The table below lists the minimum direct gap, bulk modulus and longitudinal speed of sound of 10 crystals that contain niobium. All values were calculated with PBEsol in VASP 6.6.1.

| crystal | minimum direct gap (eV) | bulk modulus (GPa) | longitudinal speed of sound (km/s) |
|---|---|---|---|
| Li3NbTe3Se (R3m) | 1.9 | 8 | 1.930 |
| Sr2ScNbO6 (Amm2) | 1.7 | 140 | 6.733 |
| NbAsO4 (Cmmm) | 0.6 | 165 | 7.085 |
| Ta3NbN4 (C2) | 0.7 | 357 | 7.262 |
| TaNbV2O10 (P4) | 1.8 | 63 | 5.201 |
| NaNbO3 (R3c) | 2.7 | 118 | 6.445 |
| NbCuO3 (R-3c) | 0.4 | 229 | 6.787 |
| NbBiO4 (Cmmm) | 1.3 | 164 | 5.830 |
| CsNbO3 (P4mm) | 2.6 | 69 | 4.633 |
| Ca2Nb2O7 (C2/m) | 4.1 | 92 | 6.045 |

In most cases, a higher longitudinal speed of sound goes together with a higher bulk modulus. A comparison of NaNbO3 with NbBiO4 runs against this tendency: NaNbO3 has a higher longitudinal speed of sound (6.445 km/s against 5.830 km/s), and yet its bulk modulus, 118 GPa, is lower than the 164 GPa of NbBiO4. At the two ends of the range in longitudinal speed of sound are Ta3NbN4, with 7.262 km/s, and Li3NbTe3Se, with 1.930 km/s.